The 8 crystals that contain selenium considered here were each calculated with PBE, using VASP 6.6.1, and their band gap and effective electron mass are collected in the table.

\begin{tabular}{lrrr}
\hline
crystal & structure & band gap (eV) & electron mass (mₑ) \\
\hline
Mg2Cd6Se5S3 & Cm & 0.923 & 0.1 \\
Mg4Te2SeS & R3m & 1.555 & 0.2 \\
Zn7SeS6 & R3m & 1.460 & 0.2 \\
HgPb3Se4 & R-3m & 0.393 & 0.2 \\
SrSe & rock salt & 2.233 & 0.4 \\
Sn4Se5S3 & Cm & 0.409 & 0.3 \\
BaTiH2Se2 & Pmm2 & 0.656 & 0.7 \\
Zn3Cd2PbSe6 & Cm & 1.231 & 0.3 \\
\hline
\end{tabular}

No clear relation between band gap and effective electron mass is apparent in this table.